Below are 11 crystals that contain bismuth with their formation energy and volume per atom. The values come from PET-MAD-S 1.6 calculations run in UPET. The mean atomic mass is given for reference. It is derived from the formula, not computed.

\begin{tabular}{lrrrr}
\hline
crystal & structure & mean atomic mass (u) & formation energy (eV/atom) & volume per atom (Å³) \\
\hline
Pb4Bi2PN & Amm2 & 161 & 0.2652 & 27.4 \\
SnBi2Te4 & I-4m2 & 150 & -0.1749 & 35.3 \\
BiAs & NiAs type & 142 & 0.1140 & 27.3 \\
AlInBi2 & R-3m & 140 & 0.1146 & 28.4 \\
In7Bi & P-6m2 & 127 & 0.0347 & 27.1 \\
GeBi2Te2S2 & Imm2 & 116 & -0.1705 & 30.5 \\
LiAg2Bi & Heusler & 108 & -0.1253 & 20.3 \\
ScGeBiTe2S2 & Imm2 & 92 & -0.6631 & 28.3 \\
Sr6BiSbN2 & Fm-3m & 88 & -1.1279 & 28.1 \\
NaBiF4 & R-3m & 51 & -2.7215 & 15.0 \\
AlGa4BiN6 & P3m1 & 50 & -0.4937 & 12.5 \\
\hline
\end{tabular}

The mean atomic mass mostly follows the formation energy. A higher formation energy usually comes with a higher mean atomic mass. In7Bi and SnBi2Te4 go against this. Although In7Bi has the higher formation energy of the two (0.0347 eV/atom and -0.1749 eV/atom), its mean atomic mass of 127 u is lower than the 150 u of SnBi2Te4. Pb4Bi2PN has the highest formation energy in the table, 0.2652 eV/atom. The lowest formation energy belongs to NaBiF4, at -2.7215 eV/atom.